A table of crystals of space group P2/m that contain tin and their longitudinal speed of sound, lattice parameter b and lattice parameter c

We calculated the longitudinal speed of sound, lattice parameter b and lattice parameter c of 9 crystals of space group P2/m that contain tin. The method was PET-OMat-S, and the program was UPET 0.3.1. The results fill the table below.

```
crystal     longitudinal speed of sound (km/s)  b (Å)  c (Å)
V4GeSn3                                    4.4   4.31   7.25
Co2NiAuSn4                                 4.0   3.96   7.17
CoNi2AuSn4                                 4.0   4.04   7.14
CoNiAu2Sn4                                 3.7   4.16   7.22
Sn4Te2SeS                                  3.6   4.38   7.58
NiAu3Sn4                                   3.2   4.27   7.60
Au3PdSn4                                   3.0   4.34   7.62
InCuAu2Sn4                                 2.7   4.48   7.85
InAgAu2Sn4                                 2.6   4.55   8.02
```

In most cases, the crystal with the higher longitudinal speed of sound has the smaller lattice parameter c. Not every crystal fits. V4GeSn3 has a higher longitudinal speed of sound than Co2NiAuSn4, 4.4 km/s against 4.0 km/s. Yet its lattice parameter c is larger, 7.25 Å against 7.17 Å.

The longitudinal speed of sound ranges from 2.6 km/s for InAgAu2Sn4 up to 4.4 km/s for V4GeSn3. Split the table in two. The 3 crystals that contain cobalt average 3.9 km/s in longitudinal speed of sound, the rest 3.2 km/s.